Using VASP with PBEsol, we calculated the longitudinal speed of sound, elastic constant C44 and lattice parameter a of 11 crystals with the half-Heusler structure that contain arsenic. The table summarises these values.

```json
[
  {"crystal": "YPtAs", "longitudinal speed of sound (km/s)": 4.18, "C44 (GPa)": 38, "a (Å)": 6.3361},
  {"crystal": "LiCdAs", "longitudinal speed of sound (km/s)": 4.26, "C44 (GPa)": 36, "a (Å)": 6.2401},
  {"crystal": "HfIrAs", "longitudinal speed of sound (km/s)": 4.44, "C44 (GPa)": 73, "a (Å)": 6.0646},
  {"crystal": "ScPdAs", "longitudinal speed of sound (km/s)": 5.14, "C44 (GPa)": 60, "a (Å)": 6.0566},
  {"crystal": "ZrRhAs", "longitudinal speed of sound (km/s)": 5.52, "C44 (GPa)": 74, "a (Å)": 6.0349},
  {"crystal": "MnPtAs", "longitudinal speed of sound (km/s)": 3.99, "C44 (GPa)": 28, "a (Å)": 5.9237},
  {"crystal": "TaRuAs", "longitudinal speed of sound (km/s)": 5.15, "C44 (GPa)": 83, "a (Å)": 5.9101},
  {"crystal": "NbRuAs", "longitudinal speed of sound (km/s)": 5.86, "C44 (GPa)": 83, "a (Å)": 5.9012},
  {"crystal": "TiIrAs", "longitudinal speed of sound (km/s)": 5.16, "C44 (GPa)": 82, "a (Å)": 5.8750},
  {"crystal": "ZnCuAs", "longitudinal speed of sound (km/s)": 4.03, "C44 (GPa)": 26, "a (Å)": 5.8143},
  {"crystal": "TiCoAs", "longitudinal speed of sound (km/s)": 6.61, "C44 (GPa)": 101, "a (Å)": 5.5378}
]
```

Crystals with a higher longitudinal speed of sound mostly have a higher elastic constant C44 as well, although this is a tendency rather than a strict rule. Compare ZrRhAs with TaRuAs. Although the longitudinal speed of sound of ZrRhAs (5.52 km/s) is higher than that of TaRuAs (5.15 km/s), the elastic constant C44 of ZrRhAs (74 GPa) is lower than that of TaRuAs (83 GPa).